**Bulk modulus, band gap, shear modulus and elastic constant C11 for a set of crystals of space group P3m1**

Each row of the table below is one of 15 crystals of space group P3m1. The columns give the bulk modulus, band gap, shear modulus and elastic constant C11, which we calculated with PBE in VASP.

\begin{tabular}{lrrrr}
\hline
crystal & bulk modulus (GPa) & band gap (eV) & shear modulus (GPa) & C11 (GPa) \\
\hline
AlWN2 & 241 & 0.00 & 103.7 & 374.4 \\
AlGaB2N4 & 235 & 3.55 & 129.5 & 385.7 \\
VAlC2 & 163 & 0.00 & 58.5 & 296.0 \\
ZnCo3Si5 & 154 & 0.00 & 39.2 & 206.1 \\
CaBe2CS & 93 & 1.23 & 68.7 & 192.1 \\
Ga3AsPN & 82 & 0.00 & 42.3 & 132.9 \\
Be3HgS4 & 76 & 1.04 & 43.5 & 125.2 \\
Al2BAs3 & 76 & 0.31 & 46.9 & 135.2 \\
Si5Pb & 66 & 0.00 & 37.6 & 117.0 \\
MgZn3Te2S2 & 50 & 0.50 & 23.1 & 83.3 \\
YAgSe2 & 42 & 0.84 & 10.8 & 54.2 \\
In2SbAs & 41 & 0.00 & 20.6 & 70.2 \\
ZnCd3Te2Se2 & 40 & 0.22 & 13.6 & 56.4 \\
InCuTe2 & 40 & 0.00 & 16.1 & 63.6 \\
Cd2TeSe & 39 & 0.17 & 13.5 & 58.4 \\
\hline
\end{tabular}

It was also useful to average by group. For the 3 crystals that contain nitrogen, the mean band gap came to 1.18 eV, compared with 0.36 eV for the remaining crystals. We looked for a trend between the band gap and the shear modulus and did not find one in this table.